Band gaps of crystals of space group I-42d

I run LDA calculations in Quantum ESPRESSO for 14 crystals of space group I-42d, and the table shows the resulting band gaps. The geometries are those relaxed with PBEsol, a separate step with another method. Unlike the other columns, the mean atomic mass follows directly from the formula. Band gaps from LDA usually come out smaller than measured ones.

\begin{tabular}{lrr}
\hline
crystal & band gap (eV) & mean atomic mass (u) \\
\hline
GaCuSe2 & 0.000 & 72.80 \\
GaAgTe2 & 0.158 & 108.20 \\
ZnSnP2 & 0.691 & 61.51 \\
AlAgSe2 & 0.939 & 73.20 \\
MgCdSe2 & 1.337 & 73.66 \\
LiGaTe2 & 1.614 & 82.97 \\
InBN2 & 1.943 & 38.41 \\
MgCdS2 & 1.957 & 50.21 \\
LiAlTe2 & 2.197 & 72.28 \\
MgGeN2 & 2.642 & 31.24 \\
HfSi2N4 & 3.146 & 41.53 \\
Si2GeN4 & 3.149 & 26.40 \\
Mg2GeO4 & 3.231 & 26.46 \\
LiBO2 & 7.027 & 12.44 \\
\hline
\end{tabular}

LiBO2 has the largest band gap in the table, 7.027 eV, and GaCuSe2 the smallest, 0.000 eV. I see a tendency for the mean atomic mass to be lower in crystals whose band gap is larger. Against this tendency, LiGaTe2 has a larger band gap than GaCuSe2 (1.614 eV against 0.000 eV) and yet a higher mean atomic mass (82.97 u against 72.80 u). Averaged over the crystals that contain gallium, 3 in all, the band gap is 0.591 eV. For the rest it is 2.569 eV.